The following 9 crystals that contain silver are listed with their density of states near the Fermi level and formation energy, as calculated in SIESTA with PBEsol.

| crystal | structure | DOS within 0.2 eV of the Fermi level (states/eV per atom) | formation energy (eV/atom) |
|---|---|---|---|
| Cs2InAgCl6 | P4/mmm | 0.11 | −1.56 |
| In2Ag2Bi | P3m1 | 0.39 | 0.07 |
| In5Ag2 | C2/m | 0.38 | 0.04 |
| CuAg7 | Fm-3m | 0.28 | 0.05 |
| MgAg2SnSe4 | C2/m | 0.37 | −0.44 |
| AgMo | P2_1/m | 0.53 | 0.40 |
| Al5Cu4Ag | Cm | 0.22 | −0.16 |
| NiCu4Ag | Cm | 0.41 | 0.11 |
| InAgBi | Imm2 | 0.43 | 0.10 |

Of the crystals listed, AgMo has the highest formation energy and Cs2InAgCl6 the lowest. Crystals with a higher density of states near the Fermi level mostly have a higher formation energy as well. In5Ag2 and CuAg7 depart from this. The density of states near the Fermi level of In5Ag2 is higher (0.38 states/eV per atom against 0.28 states/eV per atom), but its formation energy is lower (0.04 eV/atom against 0.05 eV/atom).